Calculations with WC in FLEUR gave the Fermi velocity and density of states near the Fermi level of 13 crystals that contain copper. The table shows the results. Before these calculations, the structures were relaxed with a different method, r2SCAN. The mean atomic mass comes from the chemical formula, not from the calculations.

```
crystal            mean atomic mass (u)  mean Fermi velocity (×10⁵ m/s)  DOS within 0.2 eV of the Fermi level (states/eV per atom)
Al3Cu (C2/m)                      36.12                          11.010                                                      0.348
AlCu (R-3m)                       45.26                           9.481                                                      0.308
Li2InCu (F-43m)                   48.06                           9.938                                                      0.324
TiAlCu2 (Heusler)                 50.49                           5.002                                                      0.423
CoCu (CsCl type)                  61.24                           3.222                                                      0.905
MgCuPI (Pmm2)                     61.43                           3.217                                                      0.504
NiCu2Sn (Heusler)                 76.12                           7.464                                                      0.430
Zr2Cu (I4/mmm)                    82.00                           3.934                                                      0.642
Ti2CuW (P4/mmm)                   85.78                           3.253                                                      0.990
Cu2AgSn (P-6m2)                   88.42                           9.337                                                      0.416
Cu2Pt (I4/mmm)                   107.39                           7.891                                                      0.374
In2CuIr (P4/mmm)                 121.35                           4.371                                                      0.535
TiCuPtW (P4mm)                   122.58                           2.153                                                      1.010
```

The Fermi velocity tends to fall as the density of states near the Fermi level rises. When the density of states near the Fermi level is higher, the Fermi velocity is mostly lower. Al3Cu and AlCu break the pattern. The density of states near the Fermi level is 0.348 states/eV per atom for Al3Cu and 0.308 states/eV per atom for AlCu. The Fermi velocity is 11.010 ×10⁵ m/s for Al3Cu and 9.481 ×10⁵ m/s for AlCu, so that of Al3Cu is higher. Zr2Cu and MgCuPI are another exception. Zr2Cu has the higher density of states near the Fermi level, with 0.642 states/eV per atom against 0.504 states/eV per atom. Yet its Fermi velocity is higher than that of MgCuPI, with 3.934 ×10⁵ m/s against 3.217 ×10⁵ m/s. With 0.423 states/eV per atom and 0.416 states/eV per atom, TiAlCu2 and Cu2AgSn hardly differ in density of states near the Fermi level. In Fermi velocity they clearly do, with 5.002 ×10⁵ m/s and 9.337 ×10⁵ m/s.